**Point defects in crystals that contain platinum: calculated maximum shift of a host atom, defect formation energy and outward shift of the neighbours**

Using VASP with PBE, I calculated the maximum shift of a host atom, defect formation energy and outward shift of the neighbours of 8 point defects in crystals that contain platinum, as listed below.

| crystal | crystal structure | defect | max. shift of a host atom (Å) | defect formation energy (eV) | mean outward shift of neighbours (Å) |
|---|---|---|---|---|---|
| PdPtSi | half-Heusler | Si vacancy, cell of 23 atoms | 0.1 | 1.948 | -0.03 |
| NaPt2 | cubic Laves | Na vacancy, cell of 23 atoms | 0.1 | 1.235 | -0.03 |
| CoPtO2 | R-3m | Pt-on-Co antisite, cell of 28 atoms | 0.1 | 3.371 | 0.10 |
| Li2Mg4NiPt | R-3m | Mg-on-Pt antisite, cell of 32 atoms | 0.1 | 2.818 | 0.14 |
| HfPtSi | Pnma | Si-on-Hf antisite, cell of 24 atoms | 0.2 | 4.042 | 0.00 |
| CaPt2 | cubic Laves | Ca vacancy, cell of 23 atoms | 0.3 | 2.278 | -0.05 |
| NaLiPt4 | F-43m | Na vacancy, cell of 23 atoms | 0.4 | 2.284 | -0.11 |
| Pt2Si3 | P6_3/mmc | Pt-on-Si antisite (4-fold site), cell of 30 atoms | 0.5 | 1.571 | 0.38 |

The smallest outward shift of the neighbours belonged to the Na vacancy in NaLiPt4 (-0.11 Å) and the largest outward shift of the neighbours to the Pt-on-Si antisite in Pt2Si3 (0.38 Å). In this table the defect formation energy and the outward shift of the neighbours showed no clear relation. Defect energies were computed for neutral defects, with atoms exchanged with the pure elements.